Results for crystals of space group P-4m2: elastic constant C12 and lattice parameter a

The table lists the elastic constant C12 and lattice parameter a of 13 crystals of space group P-4m2, calculated with MACE-MPA-0 in MACE 0.3.16.

| crystal | C12 (GPa) | a (Å) |
|---|---|---|
| MgFeTe2 | 26.01 | 4.47 |
| ScInCdC2 | 122.67 | 3.95 |
| Ga3CuP2Te2 | 28.60 | 4.05 |
| ZrNbO4 | 224.98 | 3.61 |
| Na2MnCoAs2 | 17.90 | 3.93 |
| Al3CuP2S2 | 38.62 | 3.84 |
| Co3Pd3PtW | 190.25 | 3.78 |
| RbTaCuN2 | 83.95 | 3.75 |
| La4MnFe3Si4 | 31.57 | 4.11 |
| LiGa3As2Se2 | 15.35 | 4.04 |
| ZrHfO4 | 233.51 | 3.62 |
| SiGe2Pb | 25.46 | 4.10 |
| GaAlP2 | 38.77 | 3.89 |

As a tendency, elastic constant C12 and lattice parameter a move in opposite directions across these crystals. La4MnFe3Si4 has a higher elastic constant C12 than Na2MnCoAs2 (31.57 GPa against 17.90 GPa), yet its lattice parameter a is larger: 4.11 Å against 3.93 Å. Averaged over the 3 crystals that contain gallium, the elastic constant C12 is 27.57 GPa, compared with 99.49 GPa for the rest. The highest elastic constant C12 in the table belongs to ZrHfO4 (233.51 GPa), the lowest to LiGa3As2Se2 (15.35 GPa).